# Net spin moment per atom and band gap on the k-point mesh of crystals that contain oxygen

The following table collects net spin moment per atom and band gap on the k-point mesh for 7 crystals that contain oxygen. These are calculated values, obtained with r2SCAN using VASP. The crystal structures were relaxed beforehand with PBE+U, a different method from the one used for these values. A gap below 0.1 eV counts as zero.

| crystal | structure | net moment per atom (μB) | gap on the k-point mesh (eV) |
|---|---|---|---|
| Co5BiO8 | R-3m | 0.1 | 0.00 |
| SrCrCo4O7 | Cmc2_1 | 0.2 | 0.00 |
| VCu4O4 | P-1 | 0.1 | 0.35 |
| NbCoCuO4 | P4_122 | 0.2 | 0.44 |
| Na3NiAgO3 | Cc | 0.2 | 0.65 |
| Mn2Sn4O9F2 | C2/m | 0.6 | 1.16 |
| CdCoC2O6 | R-3 | 0.3 | 1.62 |

There is a tendency in the table for the net spin moment per atom to be larger where the band gap on the k-point mesh is larger. The tendency is not without exceptions. Compare VCu4O4 with SrCrCo4O7: the band gap on the k-point mesh of VCu4O4, 0.35 eV, is larger than the 0.00 eV of SrCrCo4O7, and yet the net spin moment per atom of VCu4O4, 0.1 μB, is smaller than that of SrCrCo4O7, 0.2 μB. The calculations describe each crystal as if it existed, but they do not show that it can be made, and some of these crystals exist only on paper.